Volume per atom and density across crystals of space group I-42m

The table below collects the volume per atom and density for 12 crystals of space group I-42m, computed with SevenNet-l3i5+D3(BJ) in SevenNet. The mean atomic mass column isn't a calculated result, since it simply follows from the formula.

```
crystal     volume per atom (Å³)  mean atomic mass (u)  density (g/cm³)
ZnAg2SnS4                   22.6                 66.01            4.840
K3TaO8                      15.3                 35.52            3.853
ZrHf2TiSe8                  23.1                 93.99            6.755
NaLaTi2O6                   11.5                 35.36            5.091
CdAu2GeSe4                  26.4                111.86            7.046
ZnAu2GeS4                   21.4                 82.52            6.398
Cs3TaO8                     19.3                 58.97            5.063
Rb3TaO8                     17.0                 47.11            4.607
InAgSi2O6                    9.2                 37.49            6.778
ZnCd3Se4                    24.4                 89.81            6.105
Zr3GeO8                     11.2                 39.52            5.862
SrTi2PbO6                   12.1                 48.65            6.672
```

As a rough rule in this table, a larger volume per atom goes along with a higher mean atomic mass, with some exceptions. One exception is K3TaO8 against Zr3GeO8: K3TaO8 has the larger volume per atom (15.3 Å³ against 11.2 Å³), yet its mean atomic mass is lower, 35.52 u against 39.52 u.